### Calculated mean nearest-neighbour distance, Poisson's ratio and band gap of crystals that contain potassium

We calculated the mean nearest-neighbour distance, Poisson's ratio and band gap of 7 crystals that contain potassium with PBEsol, using VASP 6.6.1, and the results are listed below.

| crystal | mean nearest-neighbour distance (Å) | Poisson's ratio | band gap (eV) |
|---|---|---|---|
| K4Li4SeS3 (I4mm) | 2.742 | 0.240 | 2.971 |
| K4Li4TeS3 (I4mm) | 2.765 | 0.243 | 2.797 |
| CsRbKCrF6 (F-43m) | 2.222 | 0.311 | 2.348 |
| KAuSe (Cmcm) | 2.712 | 0.290 | 1.741 |
| K2CuP (Cmcm) | 2.762 | 0.295 | 1.083 |
| KSr2AsCl2 (P-6m2) | 3.100 | 0.286 | 0.544 |
| KHfPBr2 (P-6m2) | 2.706 | 0.414 | 0.493 |

On the whole, a higher Poisson's ratio goes with a smaller band gap in this table. Expect some exceptions. Not every pair follows this. For CsRbKCrF6 the Poisson's ratio is 0.311 and the band gap is 2.348 eV. For KSr2AsCl2 they are 0.286 and 0.544 eV. So the higher Poisson's ratio here comes with the larger band gap. Compare KAuSe and KSr2AsCl2. Their Poisson's ratio is close (0.290 versus 0.286), while their band gap is not (1.741 eV versus 0.544 eV). Keep in mind that not every crystal listed here has necessarily been made. Some are known only from calculations, and these calculations cannot show whether they can be made.